# Calculated defect formation energy, maximum shift of a host atom and outward shift of the neighbours for point defects in crystals that contain palladium

Each row of the table is one of 13 point defects in crystals that contain palladium. The columns hold defect formation energy, maximum shift of a host atom and outward shift of the neighbours. These were obtained from calculations with MACE-MPA-0 in MACE.

```
crystal      crystal structure                                                                   defect  defect formation energy (eV)  max. shift of a host atom (Å)  mean outward shift of neighbours (Å)
Fe2Ni2PdPt3               Cmmm                                      Fe-on-Ni antisite, cell of 32 atoms                        −0.023                           0.03                                 0.005
LiPd2Sb                Heusler                                      Li-on-Sb antisite, cell of 32 atoms                         0.672                           0.03                                −0.010
Y2NiPdBi2                  R3m                                      Ni-on-Pd antisite, cell of 24 atoms                         0.803                           0.07                                −0.056
AuPd                      R-3m  Au vacancy, +0.75% biaxial strain in the (0001) plane, cell of 31 atoms                         0.836                           0.07                                −0.049
PdS2                         –                                S-on-Pd antisite, sheet, cell of 24 atoms                         1.006                           0.11                                 0.044
Ni3Pd2PtSi3               Amm2                                             Pd vacancy, cell of 35 atoms                         1.488                           0.12                                −0.029
PdPtSiGe                Pmc2_1                                             Pd vacancy, cell of 31 atoms                         1.645                           0.24                                −0.090
BaPdF4                  I4/mcm                                             Pd vacancy, cell of 23 atoms                         1.735                           2.79                                −0.289
Co2PdPtSi4                  Pm                                      Si-on-Pd antisite, cell of 32 atoms                         1.892                           0.16                                −0.005
MnPd                 CsCl type                                             Pd vacancy, cell of 31 atoms                         2.007                           0.06                                −0.060
NiPdSi2                 Pmn2_1                                      Si-on-Ni antisite, cell of 32 atoms                         2.157                           0.24                                 0.062
PdSeO3                       –                                      Se vacancy, sheet, cell of 19 atoms                         3.292                           0.73                                −0.295
BaPd2As2                I4/mmm                                             Ba vacancy, cell of 24 atoms                         3.418                           0.12                                −0.018
```

Sorting by defect formation energy gives a rough picture of the maximum shift of a host atom. Crystals with a higher defect formation energy mostly also have a larger maximum shift of a host atom. The Ba vacancy in BaPd2As2 and the Pd vacancy in BaPdF4 are an example of an exception. Although the defect formation energy of the Ba vacancy in BaPd2As2 is higher, at 3.418 eV against 1.735 eV, its maximum shift of a host atom is smaller, at 0.12 Å against 2.79 Å. A further exception concerns the Pd vacancy in MnPd and the Pd vacancy in Ni3Pd2PtSi3. Of the two, the Pd vacancy in MnPd has the higher defect formation energy: 2.007 eV compared with 1.488 eV. Yet the maximum shift of a host atom of the Pd vacancy in MnPd is smaller than that of the Pd vacancy in Ni3Pd2PtSi3: 0.06 Å compared with 0.12 Å.